For 7 crystals that contain copper, minimum direct gap and formation energy were calculated with PBE in CP2K and are tabulated below. The mean atomic mass is not a calculated result but follows from the formula.

| crystal | structure | minimum direct gap (eV) | mean atomic mass (u) | formation energy (eV/atom) |
|---|---|---|---|---|
| ScHfTiCuO6 | R3 | 1.3 | 43.1 | -2.85 |
| LaYCu2O4 | C2/m | 2.6 | 52.4 | -2.31 |
| ScAlCu2O4 | P2/m | 2.0 | 32.9 | -2.16 |
| NbCuWO6 | R3 | 0.7 | 48.5 | -2.01 |
| ScInCu2O4 | C2/m | 1.0 | 43.9 | -1.71 |
| HfZnCu2Se4 | I-42m | 0.9 | 85.9 | -0.65 |
| Cu6TeSCl2 | C2 | 0.6 | 61.2 | -0.11 |

The formation energy spans from -2.85 eV/atom for ScHfTiCuO6 to -0.11 eV/atom for Cu6TeSCl2. A higher formation energy mostly goes with a smaller minimum direct gap. Compared with ScHfTiCuO6, LaYCu2O4 has a higher formation energy (-2.31 eV/atom, -2.85 eV/atom) and still a larger minimum direct gap (2.6 eV, 1.3 eV).